## Table of longitudinal speed of sound, minimum direct gap and elastic constant C44 for crystals of three elements

We calculated the longitudinal speed of sound, minimum direct gap and elastic constant C44 of 10 crystals of three elements with LDA, using GPAW 26.7.0. The results are listed below.

```
crystal         structure  longitudinal speed of sound (km/s)  minimum direct gap (eV)  C44 (GPa)
AlTlSe2            I4/mcm                                3.12                      0.2      18.26
NbAg3S4             P-43m                                3.51                      2.0       9.89
PbClF              P4/nmm                                3.58                      3.2      22.81
CsCaCl3  cubic perovskite                                4.18                      5.5      10.94
RbScSe2              R-3m                                4.32                      1.9      32.73
NaInF4               R-3m                                4.94                      4.5      37.40
HfNiGe       half-Heusler                                5.23                      1.2      97.59
GaAlAs2               R3m                                5.39                      0.9      37.53
SrCaO2               R-3m                                6.81                      3.4      78.87
ScAlN2               R-3m                               10.45                      2.5     154.48
```

The elastic constant C44 and the longitudinal speed of sound tend to rise together: a higher elastic constant C44 usually comes with a higher longitudinal speed of sound. AlTlSe2 and NbAg3S4 run counter to this tendency. The elastic constant C44 of AlTlSe2 (18.26 GPa) exceeds that of NbAg3S4 (9.89 GPa), whereas the longitudinal speed of sound of AlTlSe2 (3.12 km/s) is lower than that of NbAg3S4 (3.51 km/s). Of all entries, ScAlN2 has the highest longitudinal speed of sound (10.45 km/s) and AlTlSe2 the lowest longitudinal speed of sound (3.12 km/s).